On the band gap and electron affinity of films with (001) faces

We consider here 7 films with (001) faces, whose band gap and electron affinity were computed with PBE in CP2K 2026.2 and are listed in the table that follows. All structures had been relaxed beforehand at the r2SCAN level.

| crystal | crystal structure | film | band gap (eV) | electron affinity (eV) |
|---|---|---|---|---|
| SnO2(001) | Pbcn | 13.1 Å | 0.5 | 6.56 |
| RbCl(001) | rock salt | 13.4 Å | 4.8 | 1.20 |
| Li2TiF6(001) | P4_2/mnm | 18.1 Å | 4.6 | 3.72 |
| NaBF4(001) | Cmcm | 10.3 Å | 7.9 | 1.34 |
| CsI3(001) | Pnma | 10.5 Å | 1.9 | 3.83 |
| MgTi2O5(001) | Cmcm | 5.0 Å | 2.7 | 3.30 |
| HfO2(001) | Pnma | 6.5 Å | 4.0 | 3.03 |

Taken as a whole, the table shows the electron affinity decreasing as the band gap increases, albeit not in every case. Compare Li2TiF6(001) with MgTi2O5(001). With 4.6 eV against 2.7 eV, Li2TiF6(001) has a larger band gap, yet its electron affinity of 3.72 eV is larger than the 3.30 eV of MgTi2O5(001). Those crystals that contain oxygen, 3 in number, average 2.4 eV in band gap, whereas the rest average 4.8 eV.